Calculated volume per atom and density of 10 crystals that contain vanadium. Method LDA, program SIESTA. The mean atomic mass is not calculated but taken from the formula.

| crystal | mean atomic mass (u) | volume per atom (Å³) | density (g/cm³) |
|---|---|---|---|
| V3W5 (Im-3m) | 134.00 | 14.34 | 15.517 |
| VS (NiAs type) | 41.50 | 12.59 | 5.473 |
| VCr (CsCl type) | 51.47 | 11.65 | 7.337 |
| Ta2NbV3N6 (P31m) | 57.64 | 11.42 | 8.384 |
| Hf2NbVO8 (Cmm2) | 52.40 | 11.34 | 7.676 |
| TiVW2N2 (C222_1) | 82.42 | 11.15 | 12.274 |
| VInO4 (Cmmm) | 38.29 | 11.03 | 5.767 |
| HfTi3V2N6 (Pmm2) | 42.33 | 9.27 | 7.584 |
| TiVMoN3 (Imm2) | 39.46 | 9.10 | 7.201 |
| Ti2VCN2 (C2/m) | 31.12 | 9.05 | 5.710 |

V3W5 has the largest volume per atom (14.34 Å³), and Ti2VCN2 has the smallest volume per atom (9.05 Å³). Crystals with a higher mean atomic mass mostly have a larger volume per atom. TiVW2N2 and VS go against this. TiVW2N2 has the higher mean atomic mass (82.42 u against 41.50 u) but a smaller volume per atom (11.15 Å³ against 12.59 Å³). Mean atomic mass hardly separates VS and HfTi3V2N6 (41.50 u, 42.33 u), but volume per atom does (12.59 Å³, 9.27 Å³). For the 4 crystals that contain titanium, the mean volume per atom is 9.64 Å³, compared with 12.06 Å³ for the rest.